Table of volume per atom and density, crystals of space group R-3m that contain tungsten

For 11 crystals of space group R-3m that contain tungsten, volume per atom and density were calculated with PBEsol, using Quantum ESPRESSO 7.5. The results are tabulated below. Mean atomic mass is not a calculated result. It follows from the formula.

| crystal | volume per atom (Å³) | mean atomic mass (u) | density (g/cm³) |
|---|---|---|---|
| NbW | 16.919 | 138 | 13.6 |
| WMo | 15.893 | 140 | 14.6 |
| Zr4WC5 | 12.120 | 61 | 8.3 |
| Hf4WC5 | 11.771 | 96 | 13.5 |
| Ta3WC4 | 10.752 | 97 | 15.0 |
| Ta2NbW2C5 | 10.668 | 88 | 13.7 |
| ZrTi2WC4 | 10.639 | 52 | 8.2 |
| TiWC2 | 10.010 | 64 | 10.6 |
| Nb2V2WC5 | 9.975 | 53 | 8.8 |
| Ti3WC4 | 9.963 | 47 | 7.8 |
| Ta2V2WC5 | 9.957 | 71 | 11.8 |

At the top of the volume per atom range is NbW with 16.919 Å³. At the bottom is Ta2V2WC5 with 9.957 Å³. A higher mean atomic mass generally goes with a larger volume per atom, though not in every case. Ta2V2WC5 and ZrTi2WC4 go against this tendency. Ta2V2WC5 has the higher mean atomic mass (71 u against 52 u), yet its volume per atom is smaller: 9.957 Å³ against 10.639 Å³.